## Crystals that contain tungsten: calculated mean nearest-neighbour distance and density

Using VASP, I obtained the mean nearest-neighbour distance and density of 13 crystals that contain tungsten at the PBE level. These calculated values are listed in the table. Unlike the other columns, the mean atomic mass is not a result of the calculations but is fixed by the formula.

```
crystal    structure  mean nearest-neighbour distance (Å)  mean atomic mass (u)  density (g/cm³)
CoNi2WSi8       P4mm                                 2.34                    49            5.855
HfWN2            P-6                                 2.10                    98           13.893
W2MoC3           R32                                 2.20                    83           13.159
WMoSi3Ge        Amm2                                 2.62                    73            8.590
ZrWGe2         P-6m2                                 2.59                   105            9.277
Ca2WMoO8          C2                                 1.91                    41            4.732
Ti2Ru3W         Cmmm                                 2.67                    97           10.909
NbW3           Fm-3m                                 2.78                   161           16.188
W3MoN4          P3m1                                 2.00                    88           12.279
Zr2HfWSi4         Pm                                 2.56                    82            8.207
TiAl2Co2W       Imm2                                 2.51                    67            8.369
HfWN            P3m1                                 2.17                   125           15.135
Al3Ru2W3        Pmm2                                 2.64                   104           11.616
```

On the whole, the mean atomic mass rises with the density: where the density is higher, the mean atomic mass is mostly higher too. I find a departure from this tendency in W2MoC3 and ZrWGe2. The density is 13.159 g/cm³ for W2MoC3 and 9.277 g/cm³ for ZrWGe2, so it is higher for W2MoC3, yet the mean atomic mass of W2MoC3, 83 u, is lower than the 105 u of ZrWGe2. That ZrWGe2 is less dense than W2MoC3 even though its atoms are heavier is explained by the space they occupy, 18.81 Å³ per atom compared with 10.51 Å³ for W2MoC3. I find the highest density for NbW3 (16.188 g/cm³) and the lowest density for Ca2WMoO8 (4.732 g/cm³). These calculations leave open whether each crystal can be made. Some of the structures exist only on paper.